The following table gives calculated effective electron mass and effective hole mass for 14 crystals that contain sulfur. The calculations used rSCAN and were carried out in VASP. Structural relaxation was done separately, with r2SCAN, ahead of the calculations reported here. Do not count the mean atomic mass among the computed results. It is fixed by the formula.

```
crystal       structure  electron mass (mₑ)  hole mass (mₑ)  mean atomic mass (u)
In2CdSe3S            P1               0.161            0.37                  87.3
Ba3As2S8          P-3m1               0.405            0.78                  62.9
MgCd5SeS5          P31m               0.172            0.46                  68.8
CaZn6CdS8         P-42m               0.202            0.56                  50.1
In2CdSe2S2           C2               0.177            0.40                  80.6
CaBe6CdS8         P-42m               0.557            0.96                  28.9
AlGaIn6S8          Amm2               0.416            0.57                  65.1
LuVS4          I4_1/amd               0.597            1.12                  59.0
ZnCd5SeS5          P31m               0.149            0.41                  72.2
CdPb3S4            Pmmm               0.300            0.12                 107.8
TaNbS5             Pmm2               1.032            1.53                  62.0
Cd4Hg2Te4SeS         C2               0.047            0.14                 122.7
In2CdSeS3            P1               0.195            0.47                  73.9
In2CdS4             I-4               0.214            0.50                  67.2
```

The table shows an inverse tendency between effective hole mass and mean atomic mass. A larger effective hole mass mostly comes with a lower mean atomic mass. When Ba3As2S8 and CaZn6CdS8 are compared, the tendency is reversed: Ba3As2S8 has the larger effective hole mass, 0.78 mₑ against 0.56 mₑ, yet its mean atomic mass is higher, 62.9 u against 50.1 u. Group the rows into the 10 crystals that contain cadmium and the rest. The first group has a mean effective hole mass of 0.44 mₑ, the second a mean of 1.00 mₑ.